Calculations with PBEsol, performed in VASP, provide the density of states near the Fermi level and defect formation energy of 12 point defects in crystals that contain silicon, which are shown in the table.

| crystal | crystal structure | defect | DOS within 0.4 eV of the Fermi level (states/eV per atom) | defect formation energy (eV) |
|---|---|---|---|---|
| WSiC2 | P3m1 | W vacancy, cell of 35 atoms | 0.335 | 3.17 |
| HfTaSi2 | P4/mmm | Si vacancy (next to 4 Hf and 2 Ta), cell of 31 atoms | 0.472 | 1.79 |
| CoIrSi4 | R-3m | Co interstitial, cell of 25 atoms | 0.339 | -0.26 |
| CoAuSi2 | Pmn2_1 | Si-on-Au antisite, cell of 32 atoms | 0.397 | 0.52 |
| TiSi | Pnma | C interstitial, cell of 33 atoms | 0.443 | 1.60 |
| CoNiSi4 | P4/mmm | Ni-on-Si antisite, cell of 24 atoms | 0.362 | 1.12 |
| Ti8Si5Ge3 | P2/m | Ge vacancy (site 1 of 2), cell of 31 atoms | 0.648 | 2.17 |
| SrAuSi3 | I4mm | Si vacancy (4-fold site), +0.75% biaxial strain in the (001) plane, cell of 24 atoms | 0.317 | 0.74 |
| Si4GeSnC4 | R3m | C vacancy (site 2 of 4), cell of 29 atoms | 0.264 | 2.91 |
| LaRu2Si2 | I4/mmm | La vacancy, cell of 24 atoms | 0.511 | 5.15 |
| Si7Ge | R3 | Si-on-Ge antisite, cell of 32 atoms | 0.135 | 0.97 |
| Si7C | Cm | C-on-Si antisite (site 6 of 7), cell of 32 atoms | 0.183 | 2.70 |

For the crystals listed, the density of states near the Fermi level and the defect formation energy appear to vary independently of each other. Grouping the table shows a difference in density of states near the Fermi level: a mean of 0.261 states/eV per atom for the 3 crystals that contain carbon, and 0.403 states/eV per atom for the rest. Defect energies here refer to neutral defects and to atoms exchanged with the pure elements.